**Maximum gap near the Fermi level and defect formation energy for a set of lithium interstitials**

For 8 lithium interstitials we tabulate the maximum gap near the Fermi level and defect formation energy. These are computed results, obtained with PBE using VASP 6.6.1.

```
crystal   crystal structure                                                                      defect  max. gap near the Fermi level (eV)  defect formation energy (eV)
SiC                   I-4m2    Li interstitial, +1% biaxial strain in the (001) plane, cell of 33 atoms                                1.14                           1.7
MgO                    R-3m  Li interstitial, −2.4% biaxial strain in the (111) plane, cell of 33 atoms                                4.78                           5.8
MnF2               P4_2/mnm                                           Li interstitial, cell of 25 atoms                                1.84                           0.3
Si8Ge3Sn               P3m1                                           Li interstitial, cell of 37 atoms                                0.25                           0.3
Al5GaSb6               P3m1                                           Li interstitial, cell of 37 atoms                                0.57                           0.2
AlN                P6_3/mmc                                           Li interstitial, cell of 33 atoms                                3.23                           4.2
Si7Ge                  C2/m                                           Li interstitial, cell of 33 atoms                                0.59                           0.3
ZnS                wurtzite                                           Li interstitial, cell of 37 atoms                                2.05                           1.0
```

The highest defect formation energy in the table belongs to the Li interstitial in MgO, at 5.8 eV, and the lowest to the Li interstitial in Al5GaSb6, at 0.2 eV. There is a tendency, rather than a strict rule, for a larger maximum gap near the Fermi level to accompany a higher defect formation energy. The trend does not hold for the Li interstitial in MnF2 and the Li interstitial in SiC. Although the maximum gap near the Fermi level of the Li interstitial in MnF2 is larger (1.84 eV against 1.14 eV), its defect formation energy of 0.3 eV is lower than the 1.7 eV of the Li interstitial in SiC.